We calculated the band gaps of 11 crystals that contain germanium. The method was PBEsol. The calculations ran in GPAW. These calculations start from structures relaxed with HSE06. The mean atomic mass is not a result of the calculations. It follows from the formula.

```
crystal      structure  band gap (eV)  mean atomic mass (u)
SiGeO4           F-43m           4.45                    27
GeO2             I-42d           4.18                    35
ZrGe2O6          P-31m           3.32                    37
ZrGeO4          I4_1/a           3.83                    38
GeC             P6_3mc           2.12                    42
HfGeO4          I4_1/a           4.18                    53
HfGeN2O             Cc           3.44                    59
MgGeAs2          I-42d           0.65                    62
Be2GeSnAs4         I-4           0.65                    64
MgGeSbAs    I2_12_12_1           0.26                    73
MgGeSb2          I-42d           0.25                    85
```

Crystals with a larger band gap mostly have a lower mean atomic mass. The tendency does not hold for HfGeO4 and ZrGe2O6. The band gap of HfGeO4 is 4.18 eV, that of ZrGe2O6 is 3.32 eV. The mean atomic mass of HfGeO4 is 53 u, that of ZrGe2O6 is 37 u, so it is higher for HfGeO4. Take the 6 crystals that contain oxygen. Their band gaps average 3.90 eV. The remaining crystals average 0.79 eV. No crystal in the table has a band gap above that of SiGeO4, which is 4.45 eV. No crystal has one below that of MgGeSb2, which is 0.25 eV. The band gaps here come from PBEsol. Such band gaps are usually smaller than measured ones.